## Birefringence, effective hole mass and effective electron mass of crystals that contain aluminium

Each row is one of 8 crystals that contain aluminium. The columns give the birefringence, effective hole mass and effective electron mass. These were calculated in the unnamed plane-wave code with r2SCAN+D4.

```
crystal,structure,"birefringence, extraordinary less ordinary index",hole mass (mₑ),electron mass (mₑ)
Al4GaAsP4,R3m,-0.007,0.3,0.329
AlAuS2,P6_3/mmc,0.354,0.6,0.313
Al2TeS2,I4_1md,-0.051,1.8,0.463
AlAgSiS4,I-4,-0.015,1.4,0.436
Zn2AlAgS4,I-42m,-0.032,0.7,0.219
AlN,wurtzite,0.047,0.7,0.311
LiAlS2,P6_3/mmc,-0.276,0.8,0.510
MgAlGaSe4,I-4,0.054,0.7,0.243
```

The birefringence ranges from -0.276 for LiAlS2 to 0.354 for AlAuS2. Crystals with a higher birefringence mostly have a smaller effective hole mass. MgAlGaSe4 is an exception. Its birefringence is higher than that of Al4GaAsP4 (0.054 against -0.007). But its effective hole mass is larger: 0.7 mₑ against 0.3 mₑ.